# Calculated substitution energy and distance to the site's neighbours for point defects in crystals that contain sulfur

The table below lists the substitution energy and distance to the site's neighbours of 18 point defects in crystals that contain sulfur, calculated with PBEsol in GPAW.

```json
[
  {"crystal": "Sn2SeS3", "crystal structure": "Imm2", "defect": "Br-doped, cell of 24 atoms", "substitution energy (eV)": -0.5, "mean distance to neighbours (Å)": 2.8834},
  {"crystal": "Ge6Te5S", "crystal structure": "P1", "defect": "Ga-doped, cell of 24 atoms", "substitution energy (eV)": -0.1, "mean distance to neighbours (Å)": 2.9492},
  {"crystal": "CaPbS2", "crystal structure": "R-3m", "defect": "Sc-doped, cell of 28 atoms", "substitution energy (eV)": 1.1, "mean distance to neighbours (Å)": 2.6144},
  {"crystal": "GaS", "crystal structure": "–", "defect": "Se-doped, sheet, cell of 36 atoms", "substitution energy (eV)": 0.2, "mean distance to neighbours (Å)": 2.4516},
  {"crystal": "TiSeS", "crystal structure": "–", "defect": "As-doped, sheet, cell of 36 atoms", "substitution energy (eV)": 2.1, "mean distance to neighbours (Å)": 2.4930},
  {"crystal": "VCu3S4", "crystal structure": "I-42m", "defect": "Ti-doped, cell of 32 atoms", "substitution energy (eV)": -0.9, "mean distance to neighbours (Å)": 2.2766},
  {"crystal": "Te2S", "crystal structure": "C2", "defect": "Sb-doped, cell of 24 atoms", "substitution energy (eV)": 0.0, "mean distance to neighbours (Å)": 2.5459},
  {"crystal": "GaCuS2", "crystal structure": "I-42d", "defect": "Sn-doped, cell of 32 atoms", "substitution energy (eV)": 1.7, "mean distance to neighbours (Å)": 2.5576},
  {"crystal": "HfSnS4", "crystal structure": "Imma", "defect": "Sb-doped, cell of 24 atoms", "substitution energy (eV)": 0.6, "mean distance to neighbours (Å)": 2.5926},
  {"crystal": "Zr3HfS8", "crystal structure": "Pm", "defect": "Y-doped, cell of 24 atoms", "substitution energy (eV)": 0.3, "mean distance to neighbours (Å)": 2.7132},
  {"crystal": "GeBi2Te2S2", "crystal structure": "–", "defect": "P-doped, sheet, cell of 28 atoms", "substitution energy (eV)": 1.2, "mean distance to neighbours (Å)": 2.9142},
  {"crystal": "Ge4Te2SeS", "crystal structure": "Pm", "defect": "Cl-doped, cell of 32 atoms", "substitution energy (eV)": 0.3, "mean distance to neighbours (Å)": 3.0168},
  {"crystal": "GeS", "crystal structure": "R3m", "defect": "P-doped, cell of 32 atoms", "substitution energy (eV)": 0.9, "mean distance to neighbours (Å)": 2.5971},
  {"crystal": "SiSn3S8", "crystal structure": "–", "defect": "Sb-doped, sheet, cell of 24 atoms", "substitution energy (eV)": 1.0, "mean distance to neighbours (Å)": 2.6130},
  {"crystal": "MoS2", "crystal structure": "–", "defect": "Fe-doped, sheet, cell of 36 atoms", "substitution energy (eV)": 3.1, "mean distance to neighbours (Å)": 2.2735},
  {"crystal": "FeCu2SnS4", "crystal structure": "Fmm2", "defect": "Sb-doped, cell of 32 atoms", "substitution energy (eV)": 0.9, "mean distance to neighbours (Å)": 2.5600},
  {"crystal": "ZrHfS4", "crystal structure": "P2_1/m", "defect": "Sb-doped, cell of 24 atoms", "substitution energy (eV)": 4.8, "mean distance to neighbours (Å)": 2.6685},
  {"crystal": "ZrSnSe2S2", "crystal structure": "Cc", "defect": "Sb-doped, cell of 24 atoms", "substitution energy (eV)": 0.4, "mean distance to neighbours (Å)": 2.6679}
]
```

The data showed no consistent trend between the distance to the site's neighbours and the substitution energy. The distance to the site's neighbours of Sb-doped ZrHfS4 (2.6685 Å) was close to that of Sb-doped ZrSnSe2S2 (2.6679 Å), while the substitution energy differed markedly, at 4.8 eV and 0.4 eV.

Only neutral defects were considered. The energies given assumed that atoms were exchanged with the pure elements.